## Calculated minimum direct gaps of crystals that contain zinc

For this entry we calculated the minimum direct gaps of 6 crystals that contain zinc, using HSE06@PBE as implemented in GPAW 26.7.0. Before these calculations, all structures had been relaxed with PBEsol. Unlike the other columns, the mean atomic mass is simply worked out from the formula.

```
crystal,structure,mean atomic mass (u),minimum direct gap (eV)
MgZnAl4Te8,F-43m,87,1.4
Zn4Te2SeS,P3m1,78,1.3
SrZn2AsP,P3m1,65,1.3
Zn5HgS6,P3m1,60,2.0
MgZn4O5,P3m1,37,2.8
ZnAg2C4S4N4,C2/c,34,4.4
```

If you sort by mean atomic mass, you will see the minimum direct gap fall as the mean atomic mass rises for most of the crystals, though not for every one. For MgZnAl4Te8 and SrZn2AsP the rule breaks down. The mean atomic mass is 87 u for MgZnAl4Te8 and 65 u for SrZn2AsP, while the minimum direct gap is 1.4 eV for MgZnAl4Te8 and 1.3 eV for SrZn2AsP, so the minimum direct gap of MgZnAl4Te8 is larger.